This table reports calculated minimum direct gap, mean nearest-neighbour distance and density for 13 crystals that contain molybdenum. The calculations used rev-vdW-DF2 in VASP 6.6.1.

```
crystal,structure,minimum direct gap (eV),mean nearest-neighbour distance (Å),density (g/cm³)
WMo3O12,Pm,2.24,1.78,5.4
WMoO6,Pmn2_1,2.18,1.79,6.1
MoSiBr4N2,Amm2,1.79,2.01,3.2
W3MoS8,Imm2,1.52,2.41,7.0
Mo4TeS7,R3m,1.44,2.44,5.4
W3MoSe3S5,Pm,1.31,2.44,7.6
Mo4Se7S,R3m,1.27,2.49,6.6
Mo2TeSe3,P3m1,1.05,2.58,7.1
MoTeSe,Cm,0.89,2.61,7.3
CrMoS4,P-6m2,0.69,2.35,4.5
W3MoSe6S2,P3m1,0.62,2.50,8.2
Mo2TeS3,Pmn2_1,0.60,2.46,5.8
WMoTe3S,Imm2,0.41,2.63,8.1
```

In most cases, the mean nearest-neighbour distance is smaller where the minimum direct gap is larger. Mo4Se7S and CrMoS4 run counter to this trend. The minimum direct gap is 1.27 eV for Mo4Se7S and 0.69 eV for CrMoS4, whereas the mean nearest-neighbour distance is 2.49 Å and 2.35 Å, so that the mean nearest-neighbour distance of Mo4Se7S is larger despite its larger minimum direct gap.

A mean minimum direct gap of 0.98 eV is found for the 8 crystals that contain sulfur, against 1.63 eV for the rest. WMo3O12 has the largest minimum direct gap in the table (2.24 eV), and WMoTe3S the smallest minimum direct gap (0.41 eV).